## Point defects in crystals that contain titanium, calculated maximum atomic spin moment and gap between filled and empty levels

In the table, 18 point defects in crystals that contain titanium are given with their maximum atomic spin moment and gap between filled and empty levels, which were obtained from r2SCAN calculations in the unnamed plane-wave code. Prior to these calculations, the structures were relaxed with PBE.

| crystal | crystal structure | defect | max. spin moment of an atom (μB) | gap between filled and empty levels (eV) |
|---|---|---|---|---|
| Ba2TiSnO6 | Amm2 | Ba vacancy, cell of 29 atoms | 0.18 | 0.000 |
| TiSe2O6 | P2_1/c | Ta-doped, cell of 36 atoms | 0.30 | 0.000 |
| Hf3TiO8 | I-42m | Hf vacancy (8-fold site), cell of 23 atoms | 0.40 | 0.000 |
| ZrHfTi2O8 | Pmm2 | In-doped, cell of 24 atoms | 0.62 | 0.000 |
| La4Ti3O12 | R-3 | Hf-doped, cell of 38 atoms | 0.28 | 0.000 |
| Ba2SrTi3O9 | Pmm2 | O vacancy (site 1 of 6), cell of 29 atoms | 0.21 | 0.000 |
| Zr2HfTiO8 | Pm | Cu-doped, cell of 48 atoms | 0.73 | 0.000 |
| ZrTi3O8 | C222 | Ti interstitial, cell of 37 atoms | 0.43 | 0.081 |
| Ba3HfTi2O9 | Pmm2 | Hf-on-Ba antisite (site 2 of 2), cell of 30 atoms | 0.31 | 0.098 |
| Mg2TiO4 | spinel | Mg-on-Ti antisite, cell of 28 atoms | 0.39 | 0.263 |
| TiCoO3 | R-3 | Nb-doped, cell of 40 atoms | 2.53 | 0.330 |
| HfTiO4 | C2/m | Hf vacancy, cell of 35 atoms | 0.41 | 0.505 |
| NaTi2BiO6 | C2/m | F-doped, cell of 30 atoms | 0.12 | 0.677 |
| TiVP4O14 | P1 | O interstitial, cell of 41 atoms | 0.81 | 0.709 |
| Ti4Bi2O11 | C2/m | Sn-doped, cell of 34 atoms | 0.12 | 0.852 |
| PbTiO3 | I4/m | In-doped, cell of 40 atoms | 0.11 | 0.952 |
| TiO2 | P3_121 | N-doped, cell of 27 atoms | 0.61 | 1.096 |
| TiSi2O6 | C2 | N-doped, cell of 36 atoms | 0.55 | 1.317 |

When the maximum atomic spin moment and the gap between filled and empty levels are compared across the table, no consistent relation is found. Averaged over the 3 crystals that contain zirconium, the gap between filled and empty levels is 0.027 eV. For the remaining crystals, the average is 0.453 eV.